Computed bulk modulus and refractive index for crystals of four elements

This table lists the bulk modulus and refractive index of 9 crystals of four elements, calculated with PBEsol in Quantum ESPRESSO.

<table>
<tr><th>crystal</th><th>structure</th><th>bulk modulus (GPa)</th><th>long-wavelength refractive index</th></tr>
<tr><td>BaYSe2F</td><td>P4/mmm</td><td>60.3</td><td>2.42</td></tr>
<tr><td>Na3CaYTe4</td><td>P-43m</td><td>27.8</td><td>2.23</td></tr>
<tr><td>Sc2Al3InN6</td><td>P-3m1</td><td>226.7</td><td>2.79</td></tr>
<tr><td>Sc2AlInN4</td><td>P2/m</td><td>212.4</td><td>2.90</td></tr>
<tr><td>CsTiTlF6</td><td>P3m1</td><td>11.3</td><td>1.64</td></tr>
<tr><td>BaNa4S2Cl2</td><td>P4/mmm</td><td>21.9</td><td>1.76</td></tr>
<tr><td>MgGa2GeN4</td><td>I-4</td><td>173.5</td><td>2.38</td></tr>
<tr><td>Mg2GaAgSe4</td><td>I-42m</td><td>53.1</td><td>2.56</td></tr>
<tr><td>Ba2ZrPbO6</td><td>I4/m</td><td>140.9</td><td>2.30</td></tr>
</table>

On the whole, a higher refractive index goes along with a higher bulk modulus in this table. Mg2GaAgSe4 and MgGa2GeN4 go against the trend. With 2.56 against 2.38, Mg2GaAgSe4 has the higher refractive index, yet its bulk modulus of 53.1 GPa is lower than the 173.5 GPa of MgGa2GeN4. With a refractive index of 2.42 for BaYSe2F and 2.38 for MgGa2GeN4, the two are almost level, yet their values of bulk modulus differ clearly, at 60.3 GPa and 173.5 GPa. Sc2AlInN4 comes out on top for refractive index with 2.90, while CsTiTlF6 sits at the bottom with 1.64. The 3 crystals that contain nitrogen have a mean refractive index of 2.69, the others one of 2.15.